Computed work function and density of states near the Fermi level for films that contain indium

Here are the calculated work function and density of states near the Fermi level of 11 films that contain indium. Method: PBEsol, run in Quantum ESPRESSO.

\begin{tabular}{lrrrr}
\hline
crystal & crystal structure & film & work function (eV) & DOS within 0.2 eV of the Fermi level (states/eV per atom) \\
\hline
Ta2In3(110) & – & 13 Å, Ta at the surface & 4.8 & 1.7 \\
InAu3(001) & Pmmn & 10.3 Å & 4.7 & 0.3 \\
In2NiCu2Au(11-20) & P3m1 & 6.6 Å & 4.6 & 0.4 \\
In4AuPt(110) & – & 9 Å, Pt at the surface & 4.3 & 0.5 \\
Nb3InN4(10-10) & – & 10 Å, In at the surface & 4.2 & 0.3 \\
ScInCu2(110) & Heusler & 6.7 Å & 4.2 & 0.6 \\
MgInPb2(100) & – & 11 Å, In at the surface & 4.0 & 0.4 \\
Li5In4(11-20) & P-3m1 & 7.1 Å & 4.0 & 0.4 \\
Sc2In(10-10) & – & 9 Å, Sc at the surface & 3.8 & 1.0 \\
La5Al3In2Ge5(110) & – & 8 Å, In at the surface & 3.7 & 0.5 \\
Ti2In3N5(110) & – & 8 Å, Ti at the surface & 3.4 & 0.5 \\
\hline
\end{tabular}

Across the table, the work function ranges from 3.4 eV for Ti2In3N5(110) to 4.8 eV for Ta2In3(110). The work function and the density of states near the Fermi level show no clear relation in this table. Crystals that contain gold (3 of them) average 4.5 eV in work function, the rest 4.0 eV.